The table lists the surface energy and band gap of 14 films that contain antimony, calculated with r2SCAN in VASP 6.6.1.

```
crystal,crystal structure,film,surface energy (J/m²),band gap (eV)
Hf2AlPt2Sb(110),I-42d,6.6 Å,1.924,0.00
NbRuSb(110),half-Heusler,6.6 Å,1.993,0.00
YScSb(100),P4/nmm,8.6 Å,1.230,0.00
GaSb(110),zinc blende,6.6 Å,0.592,0.24
GaInSb2(11-20),R3m,6.7 Å,0.495,0.30
Al4InSb4P(100),I-4,9.6 Å,1.003,0.65
CaCuSb(11-20),P6_3/mmc,6.6 Å,0.972,0.72
AlGa2InSb4(11-20),R3m,8.8 Å,0.514,0.96
BaCdSbF(100),P4/nmm,4.6 Å,0.543,0.96
Al2SbP(11-20),P3m1,18.4 Å,0.515,1.00
Ga3Sb2As(100),I-4m2,4.2 Å,0.480,1.00
InSb(110),zinc blende,4.7 Å,0.373,1.30
AlInSbP(11-20),R3m,4.3 Å,0.527,1.96
InCdSbS(11-20),R3m,4.4 Å,0.296,2.26
```

At 1.993 J/m², the surface energy of NbRuSb(110) is the highest in the set. InCdSbS(11-20) has the lowest, 0.296 J/m². Crystals with a larger band gap mostly have a lower surface energy. Compare BaCdSbF(100) and GaInSb2(11-20). The band gap of BaCdSbF(100) is larger, 0.96 eV against 0.30 eV, yet its surface energy of 0.543 J/m² is higher than the 0.495 J/m² of GaInSb2(11-20). For the 6 crystals that contain indium, the surface energy averages 0.535 J/m². The rest average 1.031 J/m².